### Mean nearest-neighbour distance, elastic constant C12 and elastic constant C11 for a set of crystals of three elements

Here we look at 13 crystals of three elements. Their mean nearest-neighbour distance, elastic constant C12 and elastic constant C11 were calculated in the chgnet package with CHGNet 0.3.0, and the table below shows the results. The mean atomic mass in the table is not a result of the calculations, since it follows directly from the chemical formula.

```
crystal      structure  mean nearest-neighbour distance (Å)  mean atomic mass (u)  C12 (GPa)  C11 (GPa)
Hg2SeS           P-4m2                               2.6302                128.05         38      52.85
MnPtSb    half-Heusler                               2.7106                123.93         83      85.88
Sn3Te2Se         P-3m1                               3.1130                115.05         28      25.62
GaInSb2           P3m1                               2.7379                107.02         29      42.48
SrIn2As2      P6_3/mmc                               2.8623                 93.42         23      28.89
MnNiSb    half-Heusler                               2.5644                 78.46         71     124.28
Ga4SbAs3         P-43m                               2.5322                 78.18         31      36.55
TaInO3             R32                               2.1100                 68.75         96     121.58
InAgO3             R3m                               2.1022                 54.14        161     139.93
AlIn3N4            R3m                               2.0715                 53.43         84     162.51
MnIn2F4         I4/mmm                               2.2094                 51.51          1      63.48
VInO3              R3c                               2.0583                 42.75        234     136.88
MgCr2O4         spinel                               2.0103                 27.47        102     170.56
```

- As for the elastic constant C11, the two ends of the range are marked by MgCr2O4 with 170.56 GPa and by Sn3Te2Se with 25.62 GPa.
- On the whole, the mean nearest-neighbour distance falls as the elastic constant C11 rises: where the elastic constant C11 is higher, the mean nearest-neighbour distance is usually smaller.
- Not every pair follows the trend. Compare MnPtSb and Ga4SbAs3: the elastic constant C11 is 85.88 GPa for MnPtSb and 36.55 GPa for Ga4SbAs3, while the mean nearest-neighbour distance is 2.7106 Å and 2.5322 Å, so here the mean nearest-neighbour distance is larger for the crystal whose elastic constant C11 is higher.
- Grouping the crystals gives the following means for the elastic constant C11: 142.24 GPa for the 4 that contain oxygen, and 69.17 GPa for the remainder.